### A table of volume per atom, minimum optical phonon frequency and maximum zone-centre phonon frequency without LO shift for crystals of space group F-43m

Below you will find 9 crystals of space group F-43m. Their volume per atom, minimum optical phonon frequency and maximum zone-centre phonon frequency without LO shift were calculated with rev-vdW-DF2, and CP2K was the program used.

```
crystal,volume per atom (Å³),min. optical phonon at Γ (cm⁻¹),"max. phonon at Γ, no LO shift (cm⁻¹)"
CsRbYTlCl6,35.96,-57.15,289.2
CsRbTlBiCl6,37.34,-54.00,262.3
CsRbTlSbCl6,36.10,-52.17,258.1
ZnPt2Sn,17.25,77.54,147.7
Li2ZnIr,13.37,157.28,424.7
TaNbW2,16.72,161.38,234.8
Li2AlAg,15.63,170.11,390.0
TaW2Mo,16.22,170.28,227.8
Li2GaRh,13.39,180.50,436.4
```

Next, compare volume per atom and minimum optical phonon frequency. In this table, a larger volume per atom usually goes along with a lower minimum optical phonon frequency. Exceptions do occur, such as TaW2Mo compared with Li2ZnIr. With 16.22 Å³ against 13.37 Å³, TaW2Mo has the larger volume per atom, but its minimum optical phonon frequency (170.28 cm⁻¹) is higher than that of Li2ZnIr (157.28 cm⁻¹). Splitting the table into two groups helps. Those that contain chlorine, 3 crystals in all, average 36.47 Å³ in volume per atom, compared with 15.43 Å³ for the rest. Looking down the column, CsRbTlBiCl6 has the largest volume per atom in the table (37.34 Å³), while Li2ZnIr has the smallest (13.37 Å³).

Whenever a phonon frequency in the table is negative, read it as an imaginary frequency. This means that the structure, as given, is not stable. Remember that some of these crystals exist only on paper, and calculations of this kind do not show whether all of them can be made.